**Computed Young's modulus and mean nearest-neighbour distance of crystals of three elements**

For 7 crystals of three elements I calculated the Young's modulus and mean nearest-neighbour distance with PET-MAD-S 1.6, running the calculations in UPET 0.3.1. The results are in the table that follows. I did not calculate the mean atomic mass. It comes directly from the chemical formula.

| crystal | Young's modulus (GPa) | mean atomic mass (u) | mean nearest-neighbour distance (Å) |
|---|---|---|---|
| VMoC (I-4m2) | 254.2 | 52.97 | 1.99 |
| Sc5InN6 (P2/m) | 348.3 | 35.30 | 2.24 |
| Si6GeSn (Cm) | 116.9 | 44.98 | 2.39 |
| Al4CuIr (I422) | 87.1 | 60.62 | 2.55 |
| Ge2SeS (P4/mmm) | 88.0 | 64.07 | 2.77 |
| KSn2As2 (R-3m) | 46.7 | 85.27 | 2.83 |
| Pb2SeS (P4/mmm) | 64.5 | 131.36 | 3.04 |

The Young's modulus ranges from 46.7 GPa for KSn2As2 to 348.3 GPa for Sc5InN6. A higher Young's modulus usually goes with a smaller mean nearest-neighbour distance here. The tendency does not hold for Sc5InN6 and VMoC. The Young's modulus of Sc5InN6 is 348.3 GPa and that of VMoC is 254.2 GPa, but the mean nearest-neighbour distance of Sc5InN6, 2.24 Å, is larger than the 1.99 Å of VMoC.